Here we collect the elastic constant C12, transverse speed of sound, mean nearest-neighbour distance and formation energy of 12 crystals that contain aluminium. Every value was calculated with SevenNet-0, using SevenNet.

```
crystal	structure	C12 (GPa)	transverse speed of sound (km/s)	mean nearest-neighbour distance (Å)	formation energy (eV/atom)
Sc2Al3GaIn2O12	R3	148.9	3.88	1.95	-2.6139
ScAlIn2O6	P-6m2	154.8	3.42	2.02	-2.4125
Sc3AlN4	P4/mmm	131.9	5.43	2.13	-1.7080
Al2Pt	antifluorite	112.3	1.88	2.58	-0.9505
AlGaCdS4	I-4	23.3	2.38	2.32	-0.8394
Al3NiPt	P3m1	114.3	2.27	2.49	-0.8104
Al4AgPtRu2	R-3m	151.2	1.95	2.60	-0.6156
Al2InB3N6	P3m1	154.7	4.19	1.67	-0.6134
AlGaIn2Se6	P-6m2	62.5	1.08	2.60	-0.5006
Al2Au	antifluorite	97.7	1.55	2.63	-0.4488
Al4SbAs2P	R3m	46.5	2.73	2.46	-0.4216
Mn5Al2	R-3m	81.6	2.86	2.42	-0.1332
```

If you sort the crystals by transverse speed of sound, the mean nearest-neighbour distance generally falls as you go, if not at every single step. Not every crystal fits, though. Sc3AlN4 has a higher transverse speed of sound than Sc2Al3GaIn2O12 (5.43 km/s against 3.88 km/s), yet a larger mean nearest-neighbour distance (2.13 Å against 1.95 Å). The transverse speed of sound ranges from 1.08 km/s for AlGaIn2Se6 up to 5.43 km/s for Sc3AlN4. The mean transverse speed of sound is 4.24 km/s among the 3 crystals that contain scandium, compared with 2.32 km/s among the rest.